The table lists the minimum optical phonon frequency, density and maximum zone-centre phonon frequency without LO shift of 12 crystals of two elements, calculated with PBE in CP2K.

<table>
<tr><th>crystal</th><th>min. optical phonon at Γ (cm⁻¹)</th><th>density (g/cm³)</th><th>max. phonon at Γ, no LO shift (cm⁻¹)</th></tr>
<tr><td>AuPd (P4/mmm)</td><td>118.8</td><td>15.2</td><td>181.1</td></tr>
<tr><td>WGe (WC type)</td><td>211.2</td><td>13.2</td><td>267.1</td></tr>
<tr><td>FeSn2 (P4/mmm)</td><td>58.9</td><td>7.5</td><td>167.7</td></tr>
<tr><td>TaAl3 (Cu3Au type)</td><td>188.9</td><td>6.8</td><td>322.1</td></tr>
<tr><td>Ni2Si (I4/mmm)</td><td>213.7</td><td>6.4</td><td>397.8</td></tr>
<tr><td>Ge9Pb (Imm2)</td><td>38.6</td><td>5.5</td><td>263.3</td></tr>
<tr><td>Al3Mo (I4/mmm)</td><td>190.2</td><td>4.8</td><td>366.3</td></tr>
<tr><td>NiP2 (C2/c)</td><td>133.9</td><td>4.5</td><td>451.3</td></tr>
<tr><td>LiI (wurtzite)</td><td>34.6</td><td>3.3</td><td>307.0</td></tr>
<tr><td>SiC (Pmma)</td><td>271.9</td><td>3.1</td><td>966.5</td></tr>
<tr><td>Si3Ge (P2/m)</td><td>78.5</td><td>3.1</td><td>489.8</td></tr>
<tr><td>Li2Se (antifluorite)</td><td>274.2</td><td>2.8</td><td>342.8</td></tr>
</table>

No crystal in the table exceeds AuPd in density, at 15.2 g/cm³, and none falls below Li2Se, at 2.8 g/cm³. Crystals with a higher maximum zone-centre phonon frequency without LO shift tend to have a lower density. Compared with LiI, Ni2Si has a higher maximum zone-centre phonon frequency without LO shift (397.8 cm⁻¹ against 307.0 cm⁻¹) but a higher density (6.4 g/cm³ against 3.3 g/cm³), contrary to the trend. Another counterexample concerns NiP2 and Li2Se. Although NiP2 has the higher maximum zone-centre phonon frequency without LO shift of the two (451.3 cm⁻¹ versus 342.8 cm⁻¹), its density is higher (4.5 g/cm³ versus 2.8 g/cm³). WGe and Ge9Pb have nearly the same maximum zone-centre phonon frequency without LO shift, 267.1 cm⁻¹ and 263.3 cm⁻¹, but clearly different values of density, 13.2 g/cm³ and 5.5 g/cm³.